## Calculated ionisation energy, electron affinity and band gap of films with (100) faces

We calculated the ionisation energy, electron affinity and band gap of 21 films with (100) faces at the LDA level with Quantum ESPRESSO. The values are listed in the table below.

\begin{tabular}{lrrrrr}
\hline
crystal & crystal structure & film & ionisation energy (eV) & electron affinity (eV) & band gap (eV) \\
\hline
Al2O3(100) & C2/m & 5.7 Å & 7.287 & 2.89 & 4.4 \\
PbClF(100) & P4/nmm & 4.0 Å & 7.121 & 3.47 & 3.6 \\
SiSn(100) & Pmma & 12.4 Å, H-capped & 4.541 & 3.82 & 0.7 \\
AlGaO3(100) & C2/m & 5.8 Å & 7.080 & 3.88 & 3.2 \\
Sr2MgWO6(100) & I4/m & 11.0 Å & 5.768 & 3.90 & 1.9 \\
Si2GeSn(100) & Pmma & 6.0 Å, H-capped & 4.615 & 3.95 & 0.7 \\
GaIn2As3(100) & I-4m2 & 8.3 Å & 5.024 & 4.25 & 0.8 \\
AlGa3O6(100) & – & 12 Å, Al at the surface & 7.006 & 4.27 & 2.7 \\
Ga3SbAsP(100) & Imm2 & 8.1 Å & 4.813 & 4.28 & 0.5 \\
TaNbO5(100) & Pmn2\_1 & 3.8 Å & 7.039 & 4.30 & 2.7 \\
Ga3AsP2(100) & I-4m2 & 7.7 Å & 5.316 & 4.39 & 0.9 \\
ScIn3Te4(100) & I-42m & 4.1 Å & 5.188 & 4.56 & 0.6 \\
Zr2TeSO2(100) & P2\_1 & 11.6 Å & 5.516 & 4.57 & 1.0 \\
ZrTiO4(100) & P2\_1 & 4.8 Å & 7.600 & 4.81 & 2.8 \\
GaIn2P3(100) & Imm2 & 6.0 Å & 5.414 & 5.00 & 0.4 \\
TiO2(100) & C2/m & 11.6 Å & 7.827 & 5.02 & 2.8 \\
GaCu2BSe4(100) & I-4 & 13.3 Å & 5.498 & 5.16 & 0.3 \\
Mg2ZnO3(100) & P2\_1/m & 5.1 Å & 6.731 & 5.71 & 1.0 \\
SiGeO4(100) & Pmn2\_1 & 8.3 Å & 7.098 & 5.81 & 1.3 \\
HfSnO4(100) & Cmmm & 13.4 Å & 7.762 & 6.29 & 1.5 \\
ZnHgF4(100) & Cmmm & 7.0 Å & 8.585 & 6.93 & 1.7 \\
\hline
\end{tabular}

On the whole, the ionisation energy tends to be higher where the band gap is larger. The trend does not hold for AlGaO3(100) and ZnHgF4(100). The band gap is larger for AlGaO3(100) (3.2 eV) than for ZnHgF4(100) (1.7 eV), but the ionisation energy of AlGaO3(100), 7.080 eV, is lower than the 8.585 eV of ZnHgF4(100).

The mean ionisation energy is 5.051 eV for the 3 crystals that contain arsenic and 6.538 eV for those that do not. The ionisation energy ranges from 4.541 eV for SiSn(100) to 8.585 eV for ZnHgF4(100).